## Computed minimum direct gaps for crystals of space group Cm that contain selenium

For 9 crystals of space group Cm that contain selenium, the minimum direct gaps given below were obtained from HSE06@PBE calculations carried out in GPAW 26.7.0. All values refer to crystal structures that had been relaxed with PBEsol in an earlier step. The mean atomic mass is not a result of the calculations but follows directly from the chemical formula.

| crystal | minimum direct gap (eV) | mean atomic mass (u) |
|---|---|---|
| Bi3SbTe5Se | 0.4 | 146.57 |
| HgPb4SeS4 | 1.4 | 123.66 |
| CdPb4SeS4 | 1.3 | 114.84 |
| ZnPb4SeS4 | 1.7 | 110.14 |
| MgCd5TeSe5 | 1.4 | 92.40 |
| CsRb3Se6 | 1.5 | 86.31 |
| ZnCd3Se3S | 1.5 | 83.95 |
| CsNa3Se6 | 1.6 | 67.57 |
| Zn3Cd3SeS5 | 2.3 | 64.39 |

A larger minimum direct gap is, for most entries, accompanied by a lower mean atomic mass. Compared with ZnCd3Se3S, ZnPb4SeS4 combines a larger minimum direct gap (1.7 eV versus 1.5 eV) with a higher mean atomic mass (110.14 u versus 83.95 u), contrary to the tendency stated above.